### Crystals of three elements: band gaps

This entry collects band gaps of 14 crystals of three elements. We calculated everything with LDA, using GPAW. The structures used here were relaxed with HSE06+D3 first. For the mean atomic mass, the formula is all we need, so it isn't a result of the calculations.

```
crystal    structure  band gap (eV)  mean atomic mass (u)
H3SeC4        P2_1/c          2.446                    16
MoH3F3           R3m          2.180                    22
HgH6C2        P2_1/c          4.064                    26
NbInF8          Amm2          3.381                    36
ZrTiS4          C2/m          0.205                    45
AgCN            P6mm          2.047                    45
ZrW2O8         P-3m1          3.215                    53
Zr3SeS5           R3          0.790                    57
MgPSe3           R-3          2.023                    58
Ga8Se5S3        P3m1          0.933                    66
MgAsSe3          R-3          1.333                    67
ZrSn3Se8       P-3m1          0.190                    90
Bi4As2Se3      P-3m1          0.269                   136
Bi2TeSe2        R-3m          0.674                   141
```

Of all crystals in the table, HgH6C2 has the largest band gap (4.064 eV) and ZrSn3Se8 the smallest band gap (0.190 eV). There is a general tendency for a larger band gap to come with a lower mean atomic mass. Compare MgAsSe3 with ZrTiS4: band gap is 1.333 eV and 0.205 eV, mean atomic mass is 67 u and 45 u. So MgAsSe3 has the larger band gap but the higher mean atomic mass. Among the crystals, 3 contain hydrogen. Their mean band gap is 2.897 eV, against 1.369 eV for the remaining ones.